# Computed bulk modulus, density and elastic constant C44 for crystals that contain zirconium

The table lists bulk modulus, density and elastic constant C44 for 7 crystals that contain zirconium, all computed with SevenNet-l3i5 in SevenNet.

```
crystal            bulk modulus (GPa)  density (g/cm³)  C44 (GPa)
ZrGeO4 (P-42_1m)                  194            5.479         94
CaZrO3 (P4mm)                      91            4.008          1
Zr2TeS3 (R-3m)                     38            4.353         20
ZrHfN2 (P-6m2)                    268           10.324        119
Zr2HfNbN4 (I-4m2)                 265            8.974         79
Zr3WMo2N6 (P3m1)                  278            8.957         95
ZrTi2Nb3N6 (P3m1)                 273            7.062        126
```

The highest bulk modulus belongs to Zr3WMo2N6 (278 GPa) and the lowest to Zr2TeS3 (38 GPa). Where the elastic constant C44 is higher, the bulk modulus is mostly higher as well. ZrGeO4 breaks the pattern relative to Zr2HfNbN4, with a higher elastic constant C44 (94 GPa vs 79 GPa) but a lower bulk modulus (194 GPa vs 265 GPa). Averaged over the 4 crystals that contain nitrogen, the bulk modulus is 271 GPa, against 108 GPa for the rest.